**Computed band gap and electron affinity across films with (11-20) faces that contain oxygen**

This table contains 9 films with (11-20) faces that contain oxygen and their band gap and electron affinity, each calculated with r2SCAN in VASP. The crystal structures had been relaxed beforehand with PBEsol.

| crystal | crystal structure | film | band gap (eV) | electron affinity (eV) |
|---|---|---|---|---|
| KScO2(11-20) | R-3m | 9.6 Å | 3.216 | 0.739 |
| MgO(11-20) | wurtzite | 9.9 Å | 3.762 | 2.162 |
| Al2O3(11-20) | R-3c | 7.2 Å | 3.902 | 3.342 |
| LiInO2(11-20) | R-3m | 7.9 Å | 1.886 | 3.654 |
| MgZn3O4(11-20) | P3m1 | 8.1 Å | 2.123 | 3.916 |
| MgGaInO4(11-20) | R3m | 8.4 Å | 2.317 | 3.926 |
| AlInO3(11-20) | R3m | 9.7 Å | 1.871 | 4.022 |
| CoAgO2(11-20) | R-3m | 7.1 Å | 0.145 | 4.566 |
| Ag6TeO6(11-20) | R-3 | 5.1 Å | 0.150 | 4.861 |

The largest band gap in the table belongs to Al2O3(11-20), at 3.902 eV. The smallest band gap belongs to CoAgO2(11-20), at 0.145 eV. Crystals with a larger electron affinity tend to have a smaller band gap. The tendency does not hold for Al2O3(11-20) and KScO2(11-20). Although Al2O3(11-20) has the larger electron affinity, 3.342 eV compared with 0.739 eV, its band gap of 3.902 eV is larger than the 3.216 eV of KScO2(11-20).